Point defects in crystals that contain gallium compared by defect formation energy, maximum gap near the Fermi level and maximum atomic spin moment

For 10 point defects in crystals that contain gallium, the defect formation energy, maximum gap near the Fermi level and maximum atomic spin moment were calculated with PBE using Quantum ESPRESSO, and the results are collected below.

| crystal | crystal structure | defect | defect formation energy (eV) | max. gap near the Fermi level (eV) | max. spin moment of an atom (μB) |
|---|---|---|---|---|---|
| GaP | zinc blende | H interstitial, cell of 33 atoms | 2.0 | 1.0 | 0.042 |
| AlGaIn2N4 | Pm | N interstitial, cell of 33 atoms | 3.2 | 0.5 | 0.223 |
| AlGa3In4N8 | P-4 | N interstitial, cell of 33 atoms | 3.7 | 0.2 | 0.328 |
| Al2GaBN4 | Aem2 | N interstitial, cell of 33 atoms | 4.0 | 1.1 | 0.325 |
| GaAlP2 | R3m | P vacancy (next to 3 Al and 1 Ga), cell of 27 atoms | 4.1 | 1.1 | 0.133 |
| GaInCdO4 | Imma | Cd vacancy, cell of 27 atoms | 5.1 | 0.7 | 0.459 |
| AlGa3InN5 | Cm | Ga vacancy (site 3 of 3), cell of 29 atoms | 6.9 | 0.8 | 0.492 |
| Al5GaN6 | Cm | Al interstitial, cell of 37 atoms | 8.1 | 1.1 | 0.047 |
| Y2AlGa2InN6 | P1 | Y vacancy (site 1 of 2), cell of 35 atoms | 8.4 | 1.3 | 0.544 |
| Al2Ga2GeO8 | Cm | Al vacancy (6-fold site), cell of 25 atoms | 12.1 | 2.5 | 0.566 |

- A larger maximum gap near the Fermi level tends to come with a higher defect formation energy in this table.
- It does not hold for the N interstitial in Al2GaBN4 and the Ga vacancy in AlGa3InN5. Here the crystal with the larger maximum gap near the Fermi level, the N interstitial in Al2GaBN4 (1.1 eV against 0.8 eV), is also the one whose defect formation energy is lower (4.0 eV against 6.9 eV).
- The defect formation energy ranges from 2.0 eV for the H interstitial in GaP up to 12.1 eV for the Al vacancy in Al2Ga2GeO8.

The defects carry no charge, and the energies assume atoms are exchanged with the pure elements.